**Point defects in crystals that contain indium: maximum shift of a host atom, outward shift of the neighbours and defect formation energy**

This table gives calculated values of the maximum shift of a host atom, outward shift of the neighbours and defect formation energy for 17 point defects in crystals that contain indium, with every calculation done in UPET at the PET-MAD-S 1.6 level.

\begin{tabular}{lrrrrr}
\hline
crystal & crystal structure & defect & max. shift of a host atom (Å) & mean outward shift of neighbours (Å) & defect formation energy (eV) \\
\hline
InAlSb2 & P3m1 & Al-on-In antisite, cell of 36 atoms & 0.14 & -0.13 & -0.108 \\
AlInSbAs & P3m1 & As vacancy, cell of 35 atoms & 2.88 & -0.58 & 2.879 \\
InAgSe2 & P4/nmm & Ag vacancy, cell of 31 atoms & 0.12 & 0.07 & 0.333 \\
Ga5InSb4As2 & Cm & Sb vacancy (site 3 of 4), cell of 23 atoms & 0.81 & -0.09 & 2.483 \\
AlIn3Sb4 & P3m1 & Sb-on-In antisite (site 3 of 3), cell of 32 atoms & 0.09 & 0.08 & 1.456 \\
Hf3InN4 & Pm-3m & Hf-on-In antisite, cell of 32 atoms & 0.03 & -0.01 & -4.599 \\
Li2In2SeS3 & C2 & Se vacancy, cell of 47 atoms & 0.58 & -0.09 & 2.385 \\
AlIn5Pt3 & P3m1 & Al vacancy, cell of 35 atoms & 0.29 & 0.20 & 1.852 \\
Al3In2P5 & R3m & P vacancy (site 4 of 5), cell of 29 atoms & 0.37 & -0.22 & 2.326 \\
LaIn5Ir & P4/mmm & Ir-on-In antisite (11-fold site), cell of 28 atoms & 0.57 & -0.15 & 1.574 \\
AlGa2InP4 & I-42m & Al-on-Ga antisite, cell of 32 atoms & 0.01 & 0.00 & -0.455 \\
AlInSbP & R3m & Al-on-Sb antisite, cell of 28 atoms & 0.38 & -0.06 & 0.505 \\
AlGa2In2As5 & R3m & Al-on-In antisite (site 2 of 2), cell of 30 atoms & 0.15 & -0.14 & -0.591 \\
Al2GaIn3Sb6 & Cm & Sb vacancy (site 2 of 6), cell of 35 atoms & 3.05 & -0.73 & 2.959 \\
GaInAu & half-Heusler & Ga-on-Au antisite, cell of 24 atoms & 0.07 & 0.04 & 0.831 \\
GaIn2As3 & P3m1 & As-on-Ga antisite, cell of 24 atoms & 0.09 & 0.07 & 1.756 \\
CaIn2 & P6\_3/mmc & Ca vacancy, cell of 35 atoms & 0.12 & -0.07 & 0.168 \\
\hline
\end{tabular}

Of all the crystals in the table, the Sb vacancy in Al2GaIn3Sb6 has the largest maximum shift of a host atom at 3.05 Å, while the Al-on-Ga antisite in AlGa2InP4 has the smallest maximum shift of a host atom at 0.01 Å. In most cases, the crystals with a larger maximum shift of a host atom are also the ones whose defect formation energy is higher, so the two properties tend to rise together. Not all crystals fit this pattern, as the case of the Al-on-In antisite in AlGa2In2As5 and the Ga-on-Au antisite in GaInAu shows: the maximum shift of a host atom of the Al-on-In antisite in AlGa2In2As5 is larger (0.15 Å against 0.07 Å), while its defect formation energy is lower (-0.591 eV against 0.831 eV). This is not the only exception, as the values for the Al-on-Sb antisite in AlInSbP and the As-on-Ga antisite in GaIn2As3 show too: at 0.38 Å, the maximum shift of a host atom of the Al-on-Sb antisite in AlInSbP is larger than the 0.09 Å of the As-on-Ga antisite in GaIn2As3, but the defect formation energy of the Al-on-Sb antisite in AlInSbP, 0.505 eV, is lower than the 1.756 eV of the As-on-Ga antisite in GaIn2As3. Among the 6 crystals that contain antimony, the maximum shift of a host atom averages 1.22 Å, whereas the other crystals average 0.22 Å. Only neutral defects are considered, and their energies are relative to the pure elements with which atoms are exchanged.